### Computed volume per atom, density and formation energy across crystals that contain arsenic

So far, 7 crystals that contain arsenic have been calculated with vdW-DF-C09 in SIESTA, and their volume per atom, density and formation energy are listed in the table. Only the mean atomic mass does not come from the calculations, since it follows directly from the formula.

| crystal | structure | mean atomic mass (u) | volume per atom (Å³) | density (g/cm³) | formation energy (eV/atom) |
|---|---|---|---|---|---|
| InB7As3P5 | Cm | 35.63 | 14.167 | 4.176 | -0.104 |
| Ca3SbAs | Pm-3m | 63.38 | 31.711 | 3.319 | -0.989 |
| Ga4SbAs3 | Amm2 | 78.18 | 24.778 | 5.239 | -0.241 |
| Zn3SbAs | Pm-3m | 78.56 | 22.013 | 5.926 | 0.514 |
| Sr3SbAs | Pm-3m | 91.91 | 38.139 | 4.002 | -0.988 |
| In4SbAs3 | Amm2 | 100.73 | 30.287 | 5.522 | -0.128 |
| Ba3SbAs | Pm-3m | 121.73 | 44.988 | 4.493 | -0.905 |

Crystals with a higher formation energy mostly have a smaller volume per atom, though not in every case. The trend does not hold for Ba3SbAs and Ca3SbAs. Although Ba3SbAs has the higher formation energy (-0.905 eV/atom against -0.989 eV/atom), its volume per atom is larger: 44.988 Å³ against 31.711 Å³. Along Ca3SbAs -0.989 eV/atom, Sr3SbAs -0.988 eV/atom, Ba3SbAs -0.905 eV/atom, one element is replaced by the next one down its group, and the formation energy goes up at each step.